## Crystals with the cubic perovskite structure: lattice parameter a and maximum zone-centre phonon frequency without LO shift

Listed here are 10 crystals with the cubic perovskite structure with their lattice parameter a and maximum zone-centre phonon frequency without LO shift, all calculated at the SevenNet-0 level using SevenNet.

| crystal | a (Å) | max. phonon at Γ, no LO shift (cm⁻¹) |
|---|---|---|
| BaPbO3 | 4.36 | 488.06 |
| HfSnO3 | 4.14 | 539.12 |
| CsCdF3 | 4.57 | 325.45 |
| LaFeS3 | 4.52 | 323.57 |
| HfGeO3 | 4.09 | 624.72 |
| ScFeS3 | 4.34 | 522.50 |
| MgTaO3 | 4.00 | 585.57 |
| KBaH3 | 4.69 | 1066.28 |
| BaTiO3 | 4.04 | 435.94 |
| CaHfO3 | 4.10 | 595.75 |

The maximum zone-centre phonon frequency without LO shift ranges from 323.57 cm⁻¹ for LaFeS3 to 1066.28 cm⁻¹ for KBaH3. Across these crystals, the lattice parameter a shows no clear trend with the maximum zone-centre phonon frequency without LO shift.